### Crystals that contain niobium: minimum direct gaps

So far, 10 crystals that contain niobium have been calculated with PBEsol in SIESTA, and their minimum direct gaps are listed in the table. Relaxation of the structures had been done with r2SCAN before this step. The column of mean atomic masses follows from each formula and needs no calculation.

| crystal | structure | mean atomic mass (u) | minimum direct gap (eV) |
|---|---|---|---|
| ScNbPb2O6 | P4/mmm | 64.8 | 1.356 |
| CsLiNb2O6 | P4/mmm | 42.2 | 1.376 |
| AgNbO3 | Fd-3m | 49.8 | 1.461 |
| NbAlPb2O6 | Pmm2 | 63.0 | 1.568 |
| Ba3Nb2SnO9 | P6_3/mmc | 57.4 | 2.068 |
| ScNbPb2O6 | Pmm2 | 64.8 | 2.313 |
| NbGa2SbO8 | Cm | 40.2 | 2.476 |
| NbSbO4 | Pnna | 46.4 | 2.656 |
| Nb2O5 | Pmmn | 38.0 | 2.833 |
| TaNbAl2O8 | Cm | 38.0 | 3.811 |

For minimum direct gap, the range runs from 1.356 eV for ScNbPb2O6 (P4/mmm) up to 3.811 eV for TaNbAl2O8. Where the mean atomic mass is higher, the minimum direct gap is usually smaller. Against this trend, ScNbPb2O6 (Pmm2) has a higher mean atomic mass than CsLiNb2O6 (64.8 u and 42.2 u), but its minimum direct gap of 2.313 eV is larger than the 1.376 eV of CsLiNb2O6.